# Crystals that contain gallium: minimum optical phonon frequency and formation energy

The table lists the minimum optical phonon frequency and formation energy of 13 crystals that contain gallium, calculated with MACE-MPA-0 in MACE 0.3.16.

```
crystal     structure  min. optical phonon at Γ (cm⁻¹)  formation energy (eV/atom)
AlGaMo6          Pm-3                           124.43                     −0.2072
GaAlP2            R3m                            93.87                     −0.5281
GaIn3N4            Cm                            91.57                     −0.0744
ScNbGa2          Pmmm                            79.75                     −0.4178
Ga3BP3N            Cm                            75.44                     −0.1821
GaCo6PdN2      P4/mmm                            74.63                     −0.0996
GaCdAgPt        F-43m                            70.48                     −0.1228
TiGaSb           Fdd2                            66.71                     −0.3383
AlGaIn2As4       Pmm2                            52.00                     −0.3105
TiGa2Ag          P3m1                            47.20                     −0.0583
GaIn3SbAs3       Pmm2                            46.73                     −0.2056
Y2GaInN4         P2/m                           −42.93                     −0.7426
Sc2AlGa          Cmmm                           −74.31                     −0.5147
```

No clear relation between formation energy and minimum optical phonon frequency is apparent in this set. TiGa2Ag has the highest formation energy in the table (−0.0583 eV/atom), and Y2GaInN4 has the lowest formation energy (−0.7426 eV/atom).

Phonon frequencies with a negative sign correspond to imaginary modes and mark the structure as unstable in its present form.